Table of c-axis thermal expansion coefficient at 300 K, volume per atom and shear modulus for crystals of space group R-3m

This table contains 12 crystals of space group R-3m. Their c-axis thermal expansion coefficient at 300 K, volume per atom and shear modulus were computed with PET-OMAD-S in UPET. Unlike the other columns, the mean atomic mass is derived directly from the formula rather than calculated.

\begin{tabular}{lrrrr}
\hline
crystal & mean atomic mass (u) & c-axis thermal expansion coefficient at 300 K (×10⁻⁶/K) & volume per atom (Å³) & shear modulus (GPa) \\
\hline
K4CdP2 & 47.25 & 27 & 35.0 & 8 \\
LiSbTe2 & 95.97 & 24 & 27.3 & 22 \\
CaGe2 & 61.78 & 18 & 23.4 & 39 \\
Mg2PI & 51.62 & 30 & 23.1 & 25 \\
NaInS2 & 50.48 & 26 & 20.8 & 29 \\
NaScS2 & 33.02 & 16 & 19.7 & 35 \\
KLaO2 & 52.50 & 9 & 18.0 & 70 \\
CaHgO2 & 68.17 & 3 & 17.0 & 28 \\
GaAgO2 & 52.40 & 4 & 11.9 & 46 \\
Al2PN & 24.74 & 4 & 11.8 & 54 \\
CaMgO2 & 24.10 & 8 & 11.4 & 84 \\
NiCu & 61.12 & 14 & 10.8 & 76 \\
\hline
\end{tabular}

A general tendency is observed for the c-axis thermal expansion coefficient at 300 K and the volume per atom to rise together. The tendency is not followed by NiCu and CaHgO2. Although the c-axis thermal expansion coefficient at 300 K of NiCu is larger (14 ×10⁻⁶/K against 3 ×10⁻⁶/K), its volume per atom is smaller than that of CaHgO2 (10.8 Å³ against 17.0 Å³). A similar exception is presented by Mg2PI in comparison with LiSbTe2. Although a larger c-axis thermal expansion coefficient at 300 K is computed for Mg2PI (30 ×10⁻⁶/K, against 24 ×10⁻⁶/K for LiSbTe2), a volume per atom of 23.1 Å³ is obtained, which is smaller than the value of 27.3 Å³ for LiSbTe2. The c-axis thermal expansion coefficient at 300 K ranges from 3 ×10⁻⁶/K for CaHgO2 to 30 ×10⁻⁶/K for Mg2PI. A mean c-axis thermal expansion coefficient at 300 K of 6 ×10⁻⁶/K is found for the 4 crystals that contain oxygen. The others average 20 ×10⁻⁶/K.